# Crystals of space group P-43m: formation energy and transverse speed of sound

For 11 crystals of space group P-43m, the formation energy and transverse speed of sound were calculated in MACE with MACE-MPA-0. The results are tabulated here.

```
crystal      formation energy (eV/atom)  transverse speed of sound (km/s)
Ti4Pt4SiGe3                       −0.89                              2.45
Zr3TiPd4Sn4                       −0.71                              2.37
TaNbTl6Se8                        −0.60                              1.01
Al4AsP3                           −0.59                              4.00
Al4As3P                           −0.52                              3.39
AlB3P4                            −0.23                              4.37
Ta4Fe4BiSb3                       −0.06                              2.30
Si3Ge5                             0.02                              3.21
Hg3Sb2P4                           0.34                              1.17
SiSn3C4                            0.50                              3.28
Ge5C3                              0.51                              3.25
```

For Ge5C3 the formation energy is 0.51 eV/atom, the highest formation energy listed. For Ti4Pt4SiGe3 it is −0.89 eV/atom, the lowest formation energy listed. No clear relation between the formation energy and the transverse speed of sound is seen in this table. Similar formation energy, different transverse speed of sound: TaNbTl6Se8 with −0.60 eV/atom and 1.01 km/s, Al4AsP3 with −0.59 eV/atom and 4.00 km/s. Not all crystals here are known to be makeable. Some exist only as calculated structures.